For 10 gallium-doped crystals, the distance to the site's neighbours, density of states near the Fermi level and change in volume per atom were calculated with PBEsol using Quantum ESPRESSO. The values are given below.

| crystal | crystal structure | defect | mean distance to neighbours (Å) | DOS within 0.4 eV of the Fermi level (states/eV per atom) | change in volume (%) |
|---|---|---|---|---|---|
| MnAl2Ni3 | P4/mmm | Ga-doped, cell of 24 atoms | 2.606 | 0.5 | 2.367 |
| NbSiC2 | R3m | Ga-doped, cell of 28 atoms | 2.073 | 0.4 | 1.230 |
| AlCu | R-3m | Ga-doped, cell of 32 atoms | 2.664 | 0.3 | 0.113 |
| WSi2 | I4/mmm | Ga-doped, cell of 27 atoms | 2.638 | 0.2 | 0.615 |
| Ti2SiGe | Pmmm | Ga-doped, cell of 32 atoms | 2.754 | 0.6 | -0.361 |
| AuPt3 | Cmmm | Ga-doped, cell of 32 atoms | 2.752 | 1.0 | -0.597 |
| Al4CuPt | R-3m | Ga-doped, cell of 24 atoms | 2.740 | 0.3 | -0.024 |
| AlIn2P3 | P-3m1 | Ga-doped, cell of 24 atoms | 2.574 | 0.4 | 0.211 |
| CaHg | CsCl type | Ga-doped, cell of 32 atoms | 3.192 | 0.6 | -0.389 |
| Al3Rh | Cu3Au type | Ga-doped, cell of 32 atoms | 2.723 | 0.3 | 0.011 |

- Of all entries, Ga-doped CaHg has the largest distance to the site's neighbours, at 3.192 Å, while Ga-doped NbSiC2 has the smallest distance to the site's neighbours, at 2.073 Å.
- A larger distance to the site's neighbours mostly goes together with a smaller change in volume per atom in this table.
- A counterexample is given by Ga-doped MnAl2Ni3 and Ga-doped NbSiC2. Although Ga-doped MnAl2Ni3 has the larger distance to the site's neighbours (2.606 Å against 2.073 Å), a larger change in volume per atom is obtained for it (2.367 % against 1.230 %).
- Ga-doped MnAl2Ni3 and Ga-doped AlIn2P3 have almost the same distance to the site's neighbours (2.606 Å and 2.574 Å), but clearly differ in change in volume per atom (2.367 % and 0.211 %).